# Table of volume per atom and density for crystals of two elements

The values in this table are volume per atom and density for 10 crystals of two elements, calculated in VASP at the PBE+D3(BJ) level. The mean atomic mass column comes from the chemical formula alone, not from the calculations.

| crystal | structure | volume per atom (Å³) | density (g/cm³) | mean atomic mass (u) |
|---|---|---|---|---|
| SiO2 | P-6m2 | 9.3 | 3.58 | 20.03 |
| BN | P-3m1 | 9.3 | 2.21 | 12.41 |
| MoTe2 | R-3m | 23.5 | 8.27 | 117.05 |
| FeS2 | Pnnm | 13.2 | 5.05 | 39.99 |
| HfO2 | P2_1/m | 11.5 | 10.14 | 70.16 |
| LiY3 | Fm-3m | 28.1 | 4.04 | 68.41 |
| MoSe2 | R3m | 19.7 | 7.13 | 84.63 |
| WSe2 | R3m | 20.1 | 9.41 | 113.93 |
| MoS2 | P-6m2 | 17.9 | 4.95 | 53.36 |
| Sn3Se | Fm-3m | 24.8 | 7.29 | 108.78 |

If you compare mean atomic masses and volumes per atom, the crystals with the higher mean atomic masses mostly also have the larger volumes per atom. An example that does not fit is WSe2 against LiY3: 113.93 u against 68.41 u in mean atomic mass, but 20.1 Å³ against 28.1 Å³ in volume per atom, so the volume per atom of WSe2 is smaller. Another exception shows up when HfO2 is compared with MoS2. The mean atomic mass of HfO2 is higher, 70.16 u against 53.36 u, yet its volume per atom is smaller: 11.5 Å³ for HfO2 and 17.9 Å³ for MoS2.